The table holds 10 crystals of three elements. It lists their effective electron masses. FLEUR MaX-R8.1 was used to compute these with PBE. The geometry of each crystal was first relaxed with LDA. The mean atomic mass is a property of the formula. The calculations do not produce it.

| crystal | structure | electron mass (mₑ) | mean atomic mass (u) |
|---|---|---|---|
| CaMg4O5 | Immm | 0.36 | 21.7 |
| NaLi2As | Heusler | 0.29 | 27.9 |
| Ca5ZnO6 | P-3m1 | 0.69 | 30.1 |
| AlInO3 | R3c | 0.30 | 38.0 |
| SrCaO2 | R-3m | 0.53 | 39.9 |
| Al2AsP | P3m1 | 0.33 | 40.0 |
| Ga2CS | R3m | 0.32 | 45.9 |
| HfGeO4 | Cmmm | 0.36 | 52.5 |
| TaNbN2 | Imm2 | 0.46 | 75.5 |
| Zn3Te2Se | P3m1 | 0.11 | 88.4 |

In this table, the mean atomic mass and the effective electron mass show no clear relation. Among the crystals here, 3 contain calcium. For these, the effective electron mass averages 0.53 mₑ. For all others it averages 0.31 mₑ.